For 14 crystals of space group Cmme, the minimum optical phonon frequency, maximum zone-centre phonon frequency without LO shift, formation energy and volume per atom were calculated with PET-OMat-S, using UPET 0.3.1, and are given below.

```
crystal    min. optical phonon at Γ (cm⁻¹)  max. phonon at Γ, no LO shift (cm⁻¹)  formation energy (eV/atom)  volume per atom (Å³)
Al2CuRu                              116.0                                475.52                      -0.499                  13.5
HfCoPdSi2                             81.0                                518.89                      -0.704                  14.6
HfCoIrSi2                             62.5                                527.89                      -0.799                  14.5
HfCoPtSi2                             54.4                                540.92                      -0.761                  14.6
WMo3                                  52.0                                248.95                      -0.001                  15.9
Li3AgSe2                             -77.4                                573.48                      -0.741                  26.6
Cu3Rh                                -87.0                                248.05                       0.110                  12.7
Li3TlSe2                             -87.8                                488.41                      -0.752                  32.3
CoCu                                 -96.5                                278.48                       0.118                  11.4
NaLi3Se2                            -114.4                                527.47                      -0.958                  29.1
Li3AuSe2                            -125.3                                510.09                      -0.805                  26.2
ScGeSbSe4                           -136.9                                227.15                      -0.640                  25.3
ScGeSbS4                            -183.6                                273.33                      -0.711                  22.2
CoRu                                -183.7                                249.81                       0.387                  12.9
```

In most cases, a larger volume per atom went with a lower formation energy. One counterexample was ScGeSbSe4, whose volume per atom of 25.3 Å³ was larger than that of HfCoIrSi2, at 14.5 Å³. Its formation energy, -0.640 eV/atom, was nevertheless higher than the -0.799 eV/atom found for HfCoIrSi2. A mean volume per atom of 27.9 Å³ was found for the 5 crystals that contain selenium, compared with 14.7 Å³ for the remaining ones. Some phonon frequencies in the table were listed as negative. These stood for imaginary frequencies and meant that the structure, as computed, was unstable in this form.